## Computed effective hole masses for crystals that contain oxygen

Using PBE+D3(BJ) in CP2K, we calculated the effective hole masses of 9 crystals that contain oxygen, and the results are listed below. For the record, PBE was used to relax the crystal structures before these values were calculated. The mean atomic mass is not a calculated result. It follows directly from the formula.

| crystal | structure | mean atomic mass (u) | hole mass (mₑ) |
|---|---|---|---|
| Li6AsPO8 | Pm | 17.2 | 3.681 |
| Mg3ZnO4 | Pmmm | 25.3 | 1.443 |
| Si6GeSnO16 | Fmmm | 25.7 | 1.371 |
| Li2GeTeO6 | R3 | 31.0 | 2.055 |
| K2O | P-3 | 31.4 | 3.314 |
| Ca2MgZn3O6 | R3 | 33.0 | 2.739 |
| LaLuAl2O6 | R32 | 46.4 | 0.949 |
| SrSn2PbO6 | Amm2 | 62.8 | 1.100 |
| La4S5O | Cm | 73.2 | 0.675 |

For effective hole mass, the extremes are Li6AsPO8 (3.681 mₑ), with the largest value, and La4S5O (0.675 mₑ), with the smallest value. Crystals with a larger effective hole mass tend to have a lower mean atomic mass, though there are exceptions. Counterexample: K2O, effective hole mass 3.314 mₑ, mean atomic mass 31.4 u, against Mg3ZnO4, effective hole mass 1.443 mₑ, mean atomic mass 25.3 u. The effective hole mass is larger for K2O, the mean atomic mass higher. Another pair that does not follow the trend is Ca2MgZn3O6 and Si6GeSnO16. The larger effective hole mass belongs to Ca2MgZn3O6, 2.739 mₑ against 1.371 mₑ, but Ca2MgZn3O6 has the higher mean atomic mass, 33.0 u against 25.7 u.